Listed here are 13 crystals of space group P3m1 that contain arsenic together with their density, formation energy and lattice parameter a, which were computed with WC using SIESTA.

```
crystal      density (g/cm³)  formation energy (eV/atom)  a (Å)
Mg2ZnAs2                 4.4                       -0.48   4.15
Mg4ZnHgAs4               5.3                       -0.47   4.21
AlGa2As2P                4.3                       -0.41   3.98
Al2GaAs2N                4.2                       -0.38   3.73
AlGa2BAs2N2              5.0                       -0.33   3.42
AlGa2As2N                4.9                       -0.32   3.73
Ga5InAs3P3               4.8                       -0.29   3.98
Ga2InAs2P                5.0                       -0.29   4.08
Ga5InSb3As3              5.4                       -0.16   4.23
Ga2InSbAs2               5.4                       -0.15   4.23
In3Sb2As                 5.6                       -0.11   4.54
In6Sb4AsP                5.5                       -0.09   4.51
Ga5InBi3As3              6.4                       -0.05   4.30
```

There is a general tendency for the lattice parameter a to be larger in crystals whose density is higher. AlGa2BAs2N2 and Mg2ZnAs2 go against this: AlGa2BAs2N2 has the higher density of the two (5.0 g/cm³ against 4.4 g/cm³), yet its lattice parameter a is smaller (3.42 Å against 4.15 Å). Among the 3 crystals that contain nitrogen, the lattice parameter a averages 3.63 Å, whereas the others give a mean of 4.22 Å.